Maximum gap near the Fermi level and distance to the site's neighbours across point defects in crystals that contain silicon

Computed with PBEsol (VASP): maximum gap near the Fermi level and distance to the site's neighbours for 8 point defects in crystals that contain silicon.

| crystal | crystal structure | defect | max. gap near the Fermi level (eV) | mean distance to neighbours (Å) |
|---|---|---|---|---|
| ZrHfSi2O8 | I-4m2 | Al-doped, cell of 36 atoms | 4.65 | 1.732 |
| Si3SnO8 | Cmmm | B-doped, cell of 24 atoms | 3.51 | 1.815 |
| SiO2 | C2 | H-doped, cell of 24 atoms | 2.68 | 1.960 |
| Si3N4 | P6_3/m | 16.7% In | 3.21 | 2.035 |
| SnSiO4 | P-42_1m | 12.5% N | 1.68 | 2.069 |
| Si11Ge3 | Imm2 | 4.55% B | 0.25 | 2.071 |
| Si5SnC6 | R3 | 20% Sb | 1.84 | 2.126 |
| Os2Si3 | Pbcn | P-doped, cell of 40 atoms | 0.52 | 2.635 |

P-doped Os2Si3 tops the table in distance to the site's neighbours with 2.635 Å, while Al-doped ZrHfSi2O8 sits at the bottom with 1.732 Å. A larger distance to the site's neighbours usually goes with a smaller maximum gap near the Fermi level. An exception: Si3N4 with 16.7% In has a larger distance to the site's neighbours than H-doped SiO2 (2.035 Å, 1.960 Å), and still its maximum gap near the Fermi level is larger (3.21 eV, 2.68 eV). With almost equal distance to the site's neighbours (2.035 Å and 2.071 Å), Si3N4 with 16.7% In and Si11Ge3 with 4.55% B still differ clearly in maximum gap near the Fermi level (3.21 eV and 0.25 eV). Split the table: the 4 crystals that contain oxygen average 1.894 Å in distance to the site's neighbours, the others 2.217 Å.